Computed degree of spin polarisation near the Fermi level, maximum atomic spin moment and density of states near the Fermi level for crystals that contain platinum

This memo covers 10 crystals that contain platinum. Their degree of spin polarisation near the Fermi level, maximum atomic spin moment and density of states near the Fermi level come from r2SCAN calculations run in VASP 6.6.1 and are given in the table that follows. The mean atomic mass in the table is not a calculated result. It follows directly from the formula.

| crystal | mean atomic mass (u) | degree of spin polarisation (%) | max. spin moment of an atom (μB) | DOS within 0.2 eV of the Fermi level (states/eV per atom) |
|---|---|---|---|---|
| Al4Co2Pt (Cm) | 60.12 | 20.96 | 1.106 | 0.3 |
| NbCo2Pt (P4/mmm) | 101.46 | 45.69 | 0.802 | 0.3 |
| MnPtSb (P4_2/mmc) | 123.93 | 11.80 | 4.260 | 0.4 |
| Fe3PtB4 (Imm2) | 50.73 | 21.63 | 2.361 | 0.4 |
| Co6NiPt (P-6m2) | 75.92 | 51.94 | 1.924 | 0.6 |
| FeNiPdPt (P2/m) | 104.01 | 58.39 | 3.297 | 0.7 |
| Fe2Co2Pt (R3m) | 84.93 | 62.73 | 3.026 | 0.8 |
| Mn2Pd5Pt (P4/mmm) | 104.63 | 22.52 | 4.152 | 0.8 |
| FeNiPt2 (P3m1) | 126.17 | 59.27 | 3.095 | 0.9 |
| HoPtSb (half-Heusler) | 160.59 | 89.36 | 3.646 | 2.0 |

In most rows, a higher degree of spin polarisation near the Fermi level is paired with a higher density of states near the Fermi level. Treat this as a tendency, not a rule. When NbCo2Pt and MnPtSb are compared, the tendency is reversed: NbCo2Pt has the higher degree of spin polarisation near the Fermi level, 45.69 % against 11.80 %, yet its density of states near the Fermi level is lower, 0.3 states/eV per atom against 0.4 states/eV per atom. Co6NiPt and Mn2Pd5Pt are a further exception. The degree of spin polarisation near the Fermi level is higher for Co6NiPt (51.94 %) than for Mn2Pd5Pt (22.52 %), but the density of states near the Fermi level does not follow, since 0.6 states/eV per atom for Co6NiPt is lower than 0.8 states/eV per atom for Mn2Pd5Pt.